## Calculated Young's modulus and bulk modulus of crystals of two elements

Here are the Young's modulus and bulk modulus I calculated for 15 crystals of two elements, using r2SCAN as implemented in the unnamed code. The mean atomic mass is listed only for reference, since it follows from the formula rather than from the calculations.

| crystal | structure | mean atomic mass (u) | Young's modulus (GPa) | bulk modulus (GPa) |
|---|---|---|---|---|
| ZrN | rock salt | 52.62 | 398.8 | 264.0 |
| BaB6 | Pm-3m | 28.88 | 318.0 | 149.4 |
| TiP | rock salt | 39.42 | 225.4 | 142.7 |
| AlNi | CsCl type | 42.84 | 215.3 | 176.7 |
| Mg2C | antifluorite | 20.21 | 204.3 | 98.3 |
| NaPt2 | cubic Laves | 137.72 | 192.7 | 138.7 |
| FeTe2 | Pnnm | 103.68 | 188.7 | 97.5 |
| NbO2 | C2/m | 41.63 | 160.8 | 182.6 |
| NbSi2 | P6/mmm | 49.69 | 141.3 | 164.5 |
| Si7Pb | Pm | 50.47 | 129.5 | 81.6 |
| Mg7Zn | P-6m2 | 29.44 | 59.2 | 42.4 |
| HgP4 | P2_1/c | 64.90 | 56.5 | 44.5 |
| CdTe | P3_221 | 120.00 | 48.2 | 45.2 |
| YPb3 | Cu3Au type | 177.63 | 26.8 | 54.5 |
| Na3P | ReO3 type | 24.99 | 17.7 | 14.4 |

The Young's modulus follows the bulk modulus fairly well, in the sense that crystals whose bulk modulus is higher mostly have a higher Young's modulus too. An example that does not follow the pattern is NbO2, whose bulk modulus of 182.6 GPa exceeds the 142.7 GPa of TiP, while the Young's modulus of NbO2 (160.8 GPa) is lower than that of TiP (225.4 GPa). Of all the crystals in the table, ZrN has the highest Young's modulus, at 398.8 GPa, while Na3P has the lowest, at 17.7 GPa.